Using WC as implemented in GPAW, the density of states near the Fermi level and Fermi velocity of 9 elemental crystals were calculated. The results are shown below. All structures used here had first been relaxed with PBEsol.

| crystal | DOS within 0.2 eV of the Fermi level (states/eV per atom) | mean Fermi velocity (×10⁵ m/s) |
|---|---|---|
| Ag (P6_3/mmc) | 0.27 | 13.503 |
| Pd (fcc) | 2.11 | 2.951 |
| Fe (fcc) | 1.61 | 3.787 |
| W (bcc) | 0.45 | 8.252 |
| Si (I4_1/amd) | 0.36 | 12.498 |
| Ni (fcc) | 1.64 | 2.845 |
| In (I4/mmm) | 0.44 | 15.161 |
| Pt (fcc) | 1.80 | 4.316 |
| Cu (fcc) | 0.29 | 11.019 |

- Taken as a whole, the table shows a tendency for the density of states near the Fermi level to be lower in crystals whose Fermi velocity is higher.
- In goes against this trend. Its Fermi velocity is higher than that of Cu, 15.161 ×10⁵ m/s against 11.019 ×10⁵ m/s. Yet its density of states near the Fermi level is higher, 0.44 states/eV per atom against 0.29 states/eV per atom.
- The density of states near the Fermi level is highest for Pd and lowest for Ag, with values of 2.11 states/eV per atom and 0.27 states/eV per atom.